Density, volume per atom and formation energy for crystals that contain indium

For 13 crystals that contain indium, I calculated the density, volume per atom and formation energy with r2SCAN+rVV10+SOC, using the unnamed plane-wave code. The values are collected below. Unlike the other columns, the mean atomic mass is taken from the formula rather than from any calculation.

```
crystal             density (g/cm³)  volume per atom (Å³)  mean atomic mass (u)  formation energy (eV/atom)
InBiTe2Se (R3m)                 7.1                  31.0                 131.6                       -0.36
In2GeSb2Te7 (P3m1)              6.4                  31.0                 119.9                       -0.21
InSbTe2Se (R3m)                 6.3                  30.2                 114.2                       -0.32
In2GeTe4 (R3m)                  6.4                  30.0                 116.1                       -0.28
InSbTe2S (R3m)                  6.0                  29.2                 104.8                       -0.26
La2GaIn (P4/mmm)                6.8                  28.4                 115.6                       -0.64
Ga3InSe4 (P3m1)                 5.2                  25.7                  80.0                       -0.65
InGe2BiS5 (P3m1)                5.2                  22.4                  69.9                       -0.41
InGe2SbS5 (P3m1)                4.5                  22.1                  60.2                       -0.41
InAg2Sn (P4/mmm)                9.1                  20.6                 112.3                        0.08
InAg2Ge (P4/mmm)                8.9                  18.8                 100.8                        0.14
GaInAg2 (P4/mmm)                9.0                  18.4                 100.1                        0.05
InAg2Au (P4/mmm)               12.2                  18.0                 131.9                       -0.12
```

At the upper end of the formation energy values is InAg2Ge with 0.14 eV/atom. At the lower end is Ga3InSe4 with -0.65 eV/atom. As a rule, though not without exceptions, a higher density goes together with a higher formation energy in this table. One departure from the trend: La2GaIn has a higher density than InSbTe2S (6.8 g/cm³ versus 6.0 g/cm³), while its formation energy is lower (-0.64 eV/atom versus -0.26 eV/atom). InAg2Au and InAg2Ge do not follow the tendency either. For InAg2Au the density is higher (12.2 g/cm³, as opposed to 8.9 g/cm³ for InAg2Ge), whereas its formation energy is lower, -0.12 eV/atom compared with 0.14 eV/atom. Averaged over the 4 crystals that contain silver, the formation energy is 0.04 eV/atom. For the rest of the table the mean is -0.39 eV/atom.